## Crystals of space group Pmmn that contain oxygen: density and volume per atom

This table covers 7 crystals of space group Pmmn that contain oxygen. It gives their density and volume per atom, calculated with optB88-vdW. The program was SIESTA. Mean atomic mass comes from the chemical formula alone, not from the calculations.

| crystal | density (g/cm³) | volume per atom (Å³) | mean atomic mass (u) |
|---|---|---|---|
| HfTiO4 | 7.6 | 10.6 | 48 |
| Ta2O5 | 7.5 | 14.1 | 63 |
| ZnCu2O3 | 6.4 | 10.4 | 40 |
| CaCu2O3 | 4.8 | 12.3 | 36 |
| AlIO | 4.7 | 20.0 | 57 |
| FeClO | 3.7 | 16.3 | 36 |
| AlClO | 2.9 | 15.1 | 26 |

AlIO has the largest volume per atom in the table, 20.0 Å³. ZnCu2O3 has the smallest volume per atom, 10.4 Å³. There is a negative tendency. Where the density is higher, the volume per atom is mostly smaller. Not every pair fits. For AlIO the density is 4.7 g/cm³ and the volume per atom is 20.0 Å³. For AlClO they are 2.9 g/cm³ and 15.1 Å³. The volume per atom of AlIO is larger, although its density is higher. AlIO is denser than AlClO because its atoms are heavier on average. The mean atomic masses are 57 u and 26 u. This more than offsets the larger volume per atom of AlIO.